A comparison of shear modulus, elastic constant C12 and maximum atomic spin moment across crystals of space group P4/mmm

Using PBEsol in GPAW 26.7.0, I worked out the shear modulus, elastic constant C12 and maximum atomic spin moment for 8 crystals of space group P4/mmm, and these calculated values make up the table below.

| crystal | shear modulus (GPa) | C12 (GPa) | max. spin moment of an atom (μB) |
|---|---|---|---|
| Fe2CoRh | 91.61 | 175.69 | 2.906 |
| GaFe2Co3 | 98.18 | 173.05 | 2.748 |
| SrNiO2 | 72.59 | 137.43 | 0.444 |
| LiFePt2 | 61.33 | 135.62 | 3.090 |
| Al2CoAg | 60.45 | 83.38 | 0.527 |
| MnZn2Au | 45.82 | 78.09 | 2.642 |
| FePd | 90.03 | 74.86 | 2.850 |
| MnCd2 | 28.98 | 13.75 | 3.317 |

There is a general tendency for the elastic constant C12 to be higher where the shear modulus is higher. FePd and LiFePt2 are a case where the tendency fails, since FePd has the higher shear modulus (90.03 GPa compared with 61.33 GPa) but an elastic constant C12 that is lower (74.86 GPa compared with 135.62 GPa). Averaged over the 4 crystals that contain iron, the shear modulus is 85.29 GPa, compared with 51.96 GPa for the rest. The shear modulus is highest for GaFe2Co3, at 98.18 GPa, and lowest for MnCd2, at 28.98 GPa. Although the shear modulus of Fe2CoRh (91.61 GPa) is very close to that of FePd (90.03 GPa), the elastic constant C12 is quite different: 175.69 GPa against 74.86 GPa.